The following table gives band gaps for 6 crystals of space group I-4m2 that contain tin, as calculated by Elk 10.4.9 at the PBE level. Crystal structures were relaxed with PBEsol before these calculations. Mean atomic mass is derived from the formula, not from the calculations.

| crystal | band gap (eV) | mean atomic mass (u) |
|---|---|---|
| Si2SnC3 | 1.151 | 35 |
| Si5Sn | 0.276 | 43 |
| Si4GeSn | 0.262 | 51 |
| Si2Sn | 0.242 | 58 |
| Si2Ge3Sn | 0.207 | 65 |
| Si3GeSn2 | 0.264 | 66 |

Band gap: maximum 1.151 eV for Si2SnC3, minimum 0.207 eV for Si2Ge3Sn. The data show a general tendency for band gap to fall as mean atomic mass rises.

One exception: mean atomic mass is 66 u for Si3GeSn2 and 58 u for Si2Sn, while band gap is 0.264 eV for Si3GeSn2 and 0.242 eV for Si2Sn, so the band gap of Si3GeSn2 is larger despite its higher mean atomic mass. Mean band gap: 0.244 eV for the 3 crystals that contain germanium, 0.556 eV for the rest.